With PBE in VASP, the maximum atomic spin moment, mean nearest-neighbour distance and density were calculated for 9 crystals that contain manganese. The results are listed in the table.

| crystal | max. spin moment of an atom (μB) | mean nearest-neighbour distance (Å) | density (g/cm³) |
|---|---|---|---|
| NaMn2InS4 (I-42m) | 4.101 | 2.451 | 3.275 |
| NaMn7O7F (P3m1) | 4.468 | 2.081 | 3.951 |
| Y2MnAlO6 (R-3) | 3.582 | 1.984 | 5.397 |
| TiMnCd2O6 (P4/mmm) | 2.629 | 2.047 | 6.261 |
| MnNi2P (Heusler) | 3.444 | 2.466 | 7.313 |
| MnAlInCo (Imma) | 2.588 | 2.667 | 7.360 |
| MnMoB2 (I4_1md) | 1.899 | 2.036 | 7.565 |
| MnCo3 (P2/m) | 2.924 | 2.442 | 8.369 |
| HfMnW (Imma) | 1.084 | 2.703 | 14.129 |

The maximum atomic spin moment ranges from 1.084 μB for HfMnW to 4.468 μB for NaMn7O7F. The maximum atomic spin moment and the density tend to move in opposite directions. A larger maximum atomic spin moment is mostly found with a lower density. Against this tendency, the density of MnCo3 (8.369 g/cm³) is higher than that of MnAlInCo (7.360 g/cm³), although MnCo3 has a larger maximum atomic spin moment (2.924 μB against 2.588 μB).